**Record of lattice parameter a and elastic constant C44 for crystals of the CsCl type**

Runs in the unnamed plane-wave code with LDA gave the lattice parameter a and elastic constant C44 of the 8 crystals of the CsCl type listed in the table.

```json
[
  {"crystal": "YRh", "a (Å)": 3.3502, "C44 (GPa)": 41},
  {"crystal": "ScRh", "a (Å)": 3.1533, "C44 (GPa)": 62},
  {"crystal": "MnMo", "a (Å)": 2.9322, "C44 (GPa)": 89},
  {"crystal": "FePd", "a (Å)": 2.9637, "C44 (GPa)": 98},
  {"crystal": "MnPd", "a (Å)": 3.0285, "C44 (GPa)": 102},
  {"crystal": "MnPt", "a (Å)": 3.0407, "C44 (GPa)": 116},
  {"crystal": "FeCo", "a (Å)": 2.7645, "C44 (GPa)": 156},
  {"crystal": "MnFe", "a (Å)": 2.7414, "C44 (GPa)": 180}
]
```

The table showed a tendency for the elastic constant C44 to be lower in crystals whose lattice parameter a was larger. MnPt and MnMo were one exception. Although MnPt had the larger lattice parameter a (3.0407 Å, against 2.9322 Å for MnMo), its elastic constant C44 of 116 GPa was higher than the 89 GPa of MnMo. At the top of the range for elastic constant C44 stood MnFe with 180 GPa, and at the bottom stood YRh with 41 GPa.